Below are the band gaps of 8 crystals of space group R-3m that contain tellurium. The values come from PBEsol calculations done in FLEUR, not from measurement. Before these calculations, the structures had been relaxed with r2SCAN. Unlike the other columns, the mean atomic mass is simply worked out from the formula. The band gaps here come from PBEsol, which usually gives smaller values than measurement.

| crystal | band gap (eV) | mean atomic mass (u) |
|---|---|---|
| Ca2TeS | 1.309 | 60 |
| SrPbTe2 | 1.485 | 138 |
| Sr2TeS | 1.601 | 84 |
| HgZnTe2 | 0.000 | 130 |
| In2TeSe | 0.000 | 109 |
| GeSnTe2 | 0.177 | 112 |
| Mg2TeS | 0.358 | 52 |
| MgZnTe2 | 0.000 | 86 |

For Mg2TeS 0.358 eV, Ca2TeS 1.309 eV, Sr2TeS 1.601 eV, where one element moves down a group, the band gap rises at every step. The band gap does not follow the mean atomic mass in any clear way in this set. The 3 crystals that contain sulfur have a mean band gap of 1.089 eV, the others one of 0.332 eV.